## Distance to the site's neighbours and substitution energy in a set of point defects in crystals that contain niobium

The table covers 7 point defects in crystals that contain niobium. Its columns give the distance to the site's neighbours and substitution energy, computed with PBE+D3(BJ) in VASP 6.6.1.

| crystal | crystal structure | defect | mean distance to neighbours (Å) | substitution energy (eV) |
|---|---|---|---|---|
| TaNbW2S8 | Pmm2 | Mo-doped, cell of 24 atoms | 2.4160 | -0.16 |
| NbWSeS3 | P3m1 | Mo-doped, cell of 24 atoms | 2.4719 | 0.36 |
| NbMoSe4 | P-6m2 | As-doped, cell of 24 atoms | 2.5912 | 1.62 |
| TaNbTe2Se2 | P-6m2 | Sb-doped, cell of 24 atoms | 2.8047 | 1.80 |
| NbTeS | P-6m2 | N-doped, cell of 24 atoms | 2.0396 | 1.84 |
| NbMoSe3S | P3m1 | P-doped, cell of 24 atoms | 2.4353 | 1.92 |
| NbWSe2S2 | P3m1 | Bi-doped, cell of 24 atoms | 2.7237 | 4.61 |

Sb-doped TaNbTe2Se2 has the largest distance to the site's neighbours in the table, at 2.8047 Å. N-doped NbTeS has the smallest distance to the site's neighbours, at 2.0396 Å. Knowing the substitution energy of a crystal here does not help to guess its distance to the site's neighbours. We treat neutral defects only. Their energies refer to exchange of atoms with the pure elements.